We calculated the density, mean nearest-neighbour distance and formation energy for 11 crystals that contain sulfur, using PBEsol in VASP, and collected the results in the table that follows. The mean atomic mass column is different from the others, since it comes straight from the formula rather than from any calculation.

<table>
<tr><th>crystal</th><th>density (g/cm³)</th><th>mean nearest-neighbour distance (Å)</th><th>formation energy (eV/atom)</th><th>mean atomic mass (u)</th></tr>
<tr><td>Ga2Sb2Te4SeS (Imm2)</td><td>6.402</td><td>2.855</td><td>−0.10</td><td>100.4</td></tr>
<tr><td>Hg4TeS3 (I-42m)</td><td>7.724</td><td>2.584</td><td>−0.15</td><td>128.3</td></tr>
<tr><td>InAgSeS (I2_12_12_1)</td><td>5.440</td><td>2.518</td><td>−0.40</td><td>83.4</td></tr>
<tr><td>MoSn3S8 (R-3m)</td><td>4.327</td><td>2.485</td><td>−0.41</td><td>59.0</td></tr>
<tr><td>Ni6SiS2 (I4mm)</td><td>6.964</td><td>2.249</td><td>−0.46</td><td>49.4</td></tr>
<tr><td>Zn5Se4S (I-4m2)</td><td>5.153</td><td>2.409</td><td>−0.69</td><td>67.5</td></tr>
<tr><td>MgCr4S6 (R-3)</td><td>4.265</td><td>2.352</td><td>−0.75</td><td>38.6</td></tr>
<tr><td>MgCdS2 (P3m1)</td><td>3.519</td><td>2.470</td><td>−1.02</td><td>50.2</td></tr>
<tr><td>ZrTi2SnS8 (C2/m)</td><td>3.706</td><td>2.447</td><td>−1.11</td><td>46.8</td></tr>
<tr><td>GeSO3 (P2_1/m)</td><td>3.446</td><td>1.648</td><td>−1.18</td><td>30.5</td></tr>
<tr><td>Y4SbAsS3 (P-6m2)</td><td>4.737</td><td>2.756</td><td>−1.60</td><td>72.1</td></tr>
</table>

Looking across the table, a higher formation energy tends to come with a higher density. The tendency does not hold for every pair. MgCdS2 has the higher formation energy (−1.02 eV/atom against −1.60 eV/atom for Y4SbAsS3), yet its density of 3.519 g/cm³ is lower than that of Y4SbAsS3, at 4.737 g/cm³. The mean formation energy is −0.40 eV/atom for the 3 crystals that contain selenium and −0.83 eV/atom for all the rest. If you run down the column, Ga2Sb2Te4SeS has the highest formation energy at −0.10 eV/atom, and Y4SbAsS3 has the lowest at −1.60 eV/atom.